Listed below are the density of states near the Fermi level, Fermi velocity and degree of spin polarisation near the Fermi level of 11 crystals that contain aluminium, as calculated with PBE in GPAW 26.7.0. The geometries used here had been obtained beforehand by relaxation with PBEsol. It should be kept in mind that the mean atomic mass follows from the formula and is not a calculated result.

```
crystal             mean atomic mass (u)  DOS within 0.2 eV of the Fermi level (states/eV per atom)  mean Fermi velocity (×10⁵ m/s)  degree of spin polarisation (%)
MnAlFePt (F-43m)                   83.21                                                        0.6                           1.578                             86.6
AlCo3 (Cu3Au type)                 50.95                                                        1.6                           1.607                             78.8
AlCoNiCu (I-4m2)                   52.04                                                        1.2                           1.849                             63.9
AlCoNiPt (Pmmm)                    84.92                                                        1.0                           2.379                             59.3
AlNi3 (Cu3Au type)                 50.77                                                        0.9                           2.408                             38.5
AlCoNiRh (I-4m2)                   61.88                                                        1.0                           2.615                             46.6
AlCoIr2 (P3m1)                    117.59                                                        1.1                           2.709                              7.6
Ti2AlAg (I4/mmm)                   57.65                                                        1.0                           3.320                              9.1
Al2CoIr (P4/mmm)                   76.28                                                        0.3                           4.219                             26.4
MnAlNi2 (Heusler)                  49.83                                                        0.7                           4.241                             33.4
AlGaCoPd (P4mm)                    65.51                                                        0.4                           5.408                             13.4
```

Values of the degree of spin polarisation near the Fermi level range from 7.6 % for AlCoIr2 to 86.6 % for MnAlFePt. In most cases, the degree of spin polarisation near the Fermi level is lower where the Fermi velocity is higher. Counter to the trend, MnAlNi2 shows a degree of spin polarisation near the Fermi level of 33.4 %, which is higher than the 7.6 % found for AlCoIr2, even though MnAlNi2 has the higher Fermi velocity (4.241 ×10⁵ m/s against 2.709 ×10⁵ m/s).